Calculated band gaps of crystals of space group I-42m

The table lists 18 crystals of space group I-42m with their band gaps, calculated with GLLB-SC in GPAW 26.7.0. The calculations used structures previously relaxed with r2SCAN. The mean atomic mass requires no calculation beyond the formula.

| crystal | band gap (eV) | mean atomic mass (u) |
|---|---|---|
| Ga3InAs4 | 0.59 | 78.0 |
| Si7C | 0.80 | 26.1 |
| Si7Sn | 0.81 | 39.4 |
| Si7Ge | 0.87 | 33.7 |
| Cd4Te3Se | 1.28 | 113.9 |
| Ga3AlAs4 | 1.53 | 67.0 |
| ZrZnCu2Se4 | 1.94 | 74.9 |
| Zn4TeSe2S | 2.31 | 72.4 |
| Ga3InP4 | 2.32 | 56.0 |
| Ga2HgS4 | 2.67 | 66.9 |
| CaZn3O4 | 3.46 | 37.5 |
| ZnGa2S4 | 3.47 | 47.6 |
| Mg4Te3Se | 4.32 | 69.9 |
| HfTi3O8 | 4.57 | 37.5 |
| Zr2HfTiO8 | 5.74 | 44.7 |
| Cs3TaO8 | 5.97 | 59.0 |
| Ba6SiGeO10 | 6.00 | 60.3 |
| Zr3HfO8 | 7.30 | 48.3 |

The largest band gap in the table is found for Zr3HfO8 (7.30 eV), the smallest for Ga3InAs4 (0.59 eV). In this set, the mean atomic mass and the band gap appear unrelated.